### Films that contain indium and their calculated mean nearest-neighbour distance and surface energy

The mean nearest-neighbour distance and surface energy given here for 16 films that contain indium were obtained by calculation, with PET-MAD-S 1.6 as the method and UPET 0.3.1 as the code.

| crystal | crystal structure | film | mean nearest-neighbour distance (Å) | surface energy (J/m²) |
|---|---|---|---|---|
| In2Ag(101) | I4/mcm | 6.7 Å | 2.85 | 0.577 |
| InAgAu3(11-20) | P3m1 | 6.9 Å | 2.76 | 0.780 |
| LuInCu2(110) | Heusler | 7.0 Å | 2.76 | 1.412 |
| LiIn2Ru(110) | Heusler | 11.4 Å | 2.75 | 0.999 |
| AgInTe2(110) | I-42d | 4.6 Å | 2.72 | 0.255 |
| In2SbAs(11-20) | R3m | 4.5 Å | 2.65 | 0.422 |
| In4Cu(110) | Ccce | 10.9 Å | 2.63 | 0.609 |
| AlIn4As3P2(100) | I-4m2 | 8.4 Å | 2.52 | 0.670 |
| Al2GaIn2As5(11-20) | R3m | 4.1 Å | 2.46 | 0.547 |
| AlGaIn2As3P(010) | Cm | 8.2 Å | 2.44 | 0.674 |
| InCuSe2(110) | I-42d | 4.1 Å | 2.43 | 0.366 |
| Al2In2As3P(010) | Cm | 4.1 Å | 2.41 | 0.555 |
| GaInP2(11-20) | P3m1 | 6.0 Å | 2.38 | 0.714 |
| In2TeC(11-20) | R3m | 5.9 Å | 2.33 | 0.667 |
| Sc3In2N5(100) | C2/m | 13.8 Å | 2.18 | 2.623 |
| AlInTeC(11-20) | R3m | 3.9 Å | 2.11 | 0.592 |

In this table, surface energy and mean nearest-neighbour distance show no clear relation to each other. Looking at the mean nearest-neighbour distance column, In2Ag(101) stands at the top with 2.85 Å, whereas AlInTeC(11-20), at 2.11 Å, has the smallest mean nearest-neighbour distance of the table.